Calculated shortest interatomic distance and density of crystals with the antifluorite structure

In the unnamed code, with PBE, the shortest interatomic distance and density were calculated for 9 crystals with the antifluorite structure, and the table reports the results. The column of mean atomic mass needs no calculation, since it follows from the formula.

```
crystal  shortest distance (Å)  mean atomic mass (u)  density (g/cm³)
Tl2Te                    3.436                 178.8              7.1
K2S                      3.231                  36.8              1.8
Li2S                     2.471                  15.3              1.6
Li2O                     2.003                  10.0              2.0
Na2S                     2.844                  26.0              1.8
Tl2S                     3.194                 146.9              7.3
Mg2Ge                    2.780                  40.4              3.0
Ag2S                     2.700                  82.6              6.8
Li2Se                    2.601                  31.0              2.8
```

The largest shortest interatomic distance in the table belongs to Tl2Te (3.436 Å), the smallest to Li2O (2.003 Å). Taken over the whole table, a higher mean atomic mass is mostly found together with a larger shortest interatomic distance.

With a shortest interatomic distance of 3.231 Å, K2S exceeds Ag2S (2.700 Å) in this respect, yet the mean atomic mass of K2S, 36.8 u, is lower than that of Ag2S, 82.6 u. K2S and Tl2S have nearly the same shortest interatomic distance (3.231 Å and 3.194 Å) but clearly different mean atomic masses: 36.8 u and 146.9 u. On average, the shortest interatomic distance is 2.358 Å for the 3 crystals that contain lithium and 3.031 Å for the rest. For Li2O 2.003 Å, Li2S 2.471 Å, Li2Se 2.601 Å, which differ only in one element taken further down its group, the shortest interatomic distance goes up at each step.